Point defects in crystals that contain tantalum: defect formation energy and density of states near the Fermi level

For 7 point defects in crystals that contain tantalum, the table gives the defect formation energy and density of states near the Fermi level obtained from rev-vdW-DF2 calculations in VASP.

```
crystal,crystal structure,defect,defect formation energy (eV),DOS within 0.4 eV of the Fermi level (states/eV per atom)
TaWS4,P-6m2,"Ta vacancy, cell of 23 atoms",5.340,0.29
TiTa2MoS8,Pmm2,"Ta vacancy (site 2 of 2), cell of 23 atoms",5.434,0.58
HfTaTe2S2,P3m1,"Ta interstitial, cell of 25 atoms",0.771,0.39
TaWSe4,P-6m2,"W-on-Se antisite (next to 3 W), cell of 24 atoms",5.038,0.52
TaWMo2S8,P3m1,"S vacancy (site 2 of 8), cell of 35 atoms",3.163,0.22
TaMoS4,P-6m2,"Mo vacancy, cell of 23 atoms",6.627,0.69
TaW3Se8,Pmm2,"Se vacancy (site 3 of 4), cell of 23 atoms",2.807,0.21
```

Where the defect formation energy is higher, the density of states near the Fermi level is usually higher too. The tendency does not hold for the S vacancy in TaWMo2S8 and the Ta interstitial in HfTaTe2S2. Of the two, the S vacancy in TaWMo2S8 has the higher defect formation energy (3.163 eV against 0.771 eV), while its density of states near the Fermi level is lower: 0.22 states/eV per atom against 0.39 states/eV per atom. The Ta vacancy in TaWS4 and the Ta vacancy in TiTa2MoS8 have nearly the same defect formation energy (5.340 eV and 5.434 eV) but clearly different densities of states near the Fermi level: 0.29 states/eV per atom and 0.58 states/eV per atom. At 0.69 states/eV per atom, the density of states near the Fermi level of the Mo vacancy in TaMoS4 is the highest in the set. That of the Se vacancy in TaW3Se8, 0.21 states/eV per atom, is the lowest. The 4 crystals that contain tungsten have a mean density of states near the Fermi level of 0.31 states/eV per atom, the others one of 0.55 states/eV per atom. Defect energies here refer to neutral defects, with atoms exchanged with the pure elements.